## Distance to the site's neighbours and change in volume per atom of point defects in crystals that contain indium

Calculations with PET-OMAD-S in UPET provide the distance to the site's neighbours and change in volume per atom of the 10 point defects in crystals that contain indium compiled below.

| crystal | crystal structure | defect | mean distance to neighbours (Å) | change in volume (%) |
|---|---|---|---|---|
| GaIn5As6 | P-4m2 | Sn-doped, cell of 48 atoms | 2.652 | 1.01 |
| Al2Ga3InN6 | Cm | 16.7% Ge | 1.901 | -0.01 |
| Al4InSb5 | Imm2 | 12.5% Ge | 2.683 | 0.16 |
| CuInS2 | P-4m2 | Zn-doped, cell of 32 atoms | 2.334 | -1.79 |
| Mg5In | P-62m | Si-doped, cell of 36 atoms | 3.084 | -1.33 |
| In8As5N3 | I-4m2 | Ge-doped, cell of 32 atoms | 2.601 | -0.09 |
| GaIn2Sb3 | P3m1 | 8.33% Si | 2.613 | -1.24 |
| AlInAs2 | P-3m1 | 12.5% Sn | 2.955 | 3.64 |
| Ga2InN3 | P3m1 | Cd-doped, cell of 36 atoms | 2.176 | -0.06 |
| AlInP2 | P-4m2 | 25% Ge | 2.547 | 2.98 |

Within the present data, the change in volume per atom gives no clear indication of the distance to the site's neighbours. With 3.084 Å, Si-doped Mg5In shows the largest distance to the site's neighbours of the crystals listed, whereas Al2Ga3InN6 with 16.7% Ge shows the smallest distance to the site's neighbours, 1.901 Å.